This table holds maximum zone-centre phonon frequency without LO shift, Young's modulus, bulk modulus and volume per atom of 13 crystals that contain arsenic, each computed with PET-MAD-S 1.6+D3(BJ) using UPET.

```
crystal	structure	max. phonon at Γ, no LO shift (cm⁻¹)	Young's modulus (GPa)	bulk modulus (GPa)	volume per atom (Å³)
AsTeI	P3m1	215.1	35.78	22.9	32.016
SbAsTe2Se	Cm	207.1	46.50	32.5	28.602
AlIn4As5	R3m	369.1	70.24	60.7	26.853
SbAsTeSe2	P2/m	217.2	50.96	36.7	26.583
Y4As2S3	P-6m2	387.8	91.44	70.6	25.358
Al3SbAsP	Cm	414.2	93.40	66.0	23.702
GaAsS4	I-4	408.7	42.21	26.3	23.403
Al4GaAs5	Cm	378.4	100.89	69.5	22.553
AlGa4As5	R3m	381.0	102.02	66.8	22.470
Al6SbAsP4	Pm	440.5	104.31	72.9	21.918
Al2Ga5As5P2	R3m	413.4	106.80	71.1	21.752
Al10SbAsP8	Pm	472.9	109.89	76.5	21.239
TiAsCl	P3m1	339.1	67.82	39.6	20.599
```

Where the Young's modulus is higher, the volume per atom is smaller in most cases. Not every pair follows this. For AlIn4As5 the Young's modulus is 70.24 GPa, for GaAsS4 it is 42.21 GPa, yet the volume per atom of AlIn4As5, at 26.853 Å³, is larger than the 23.403 Å³ of GaAsS4. The volume per atom spans 20.599 Å³ (TiAsCl) to 32.016 Å³ (AsTeI). Mean volume per atom: 29.067 Å³ for the 3 crystals that contain tellurium, 22.985 Å³ for the rest.